Using UPET 0.3.1 with PET-OMAD-S, we calculated the shear modulus and linear thermal expansion coefficient at 300 K of 10 crystals that contain tellurium. The table summarizes the values.

| crystal | structure | shear modulus (GPa) | linear thermal expansion at 300 K (×10⁻⁶/K) |
|---|---|---|---|
| Cd2TeSe | I-42d | 13.41 | 4 |
| InTlTe2 | I4/mcm | 12.92 | 29 |
| NaLi3Te2 | Pn-3m | 9.94 | 23 |
| KLiTe | P6_3/mmc | 12.89 | 41 |
| NaSbTe2 | R-3m | 16.23 | 28 |
| CdPbTeSe | R3m | 21.22 | 33 |
| Pd2PtTe6 | R-3 | 30.68 | 13 |
| Cd3Te2S | I-4m2 | 13.93 | 4 |
| MgCd2TeS2 | P3m1 | 14.81 | 5 |
| KCuTe | P6_3/mmc | 19.52 | 25 |

Of the crystals in the table, 4 contain cadmium. Their mean linear thermal expansion coefficient at 300 K is 12 ×10⁻⁶/K, while the remaining crystals average 26 ×10⁻⁶/K. No consistent pattern links the linear thermal expansion coefficient at 300 K to the shear modulus here.